For 10 point defects in crystals that contain iron, the table gives the distance to the site's neighbours, maximum atomic spin moment and change in volume per atom as calculated with r2SCAN in VASP.

```
crystal	crystal structure	defect	mean distance to neighbours (Å)	max. spin moment of an atom (μB)	change in volume (%)
BiFeO3	R3c	Pb-doped, cell of 30 atoms	2.282	3.968	5.7
FeCo2Si	Heusler	Pt-doped, cell of 32 atoms	2.525	3.121	2.3
Fe2As	P4/nmm	Pt-doped, cell of 24 atoms	2.662	3.023	2.1
FeS2	Pnnm	Cl-doped, cell of 24 atoms	2.367	0.295	1.8
Ba2FeWO6	Fm-3m	Ni-doped, cell of 40 atoms	2.107	3.804	-0.1
Fe	fcc	6.25% Co	2.564	2.868	-0.6
LaFe4Sb12	Im-3	25% Co	2.553	0.105	-0.7
Fe2O3	R-3c	16.7% P	2.192	3.434	-1.0
Fe3Co2Ni	P4/mmm	16.7% Cu, −3% biaxial strain in the (001) plane	2.475	3.025	-1.4
AlFeBi2O6	R3	Ti-doped, cell of 40 atoms	2.045	4.080	-2.1
```

Of all entries, Ti-doped AlFeBi2O6 shows the largest maximum atomic spin moment (4.080 μB), while LaFe4Sb12 with 25% Co shows the smallest maximum atomic spin moment (0.105 μB). On the whole, the crystals with the larger maximum atomic spin moment have the smaller distance to the site's neighbours. Pt-doped FeCo2Si and Cl-doped FeS2 break the tendency. The maximum atomic spin moment is larger for Pt-doped FeCo2Si (3.121 μB, against 0.295 μB), while the distance to the site's neighbours is larger for Pt-doped FeCo2Si (2.525 Å, against 2.367 Å). Splitting the table, we find a mean maximum atomic spin moment of 3.821 μB among the 4 crystals that contain oxygen and 2.073 μB among the remaining ones.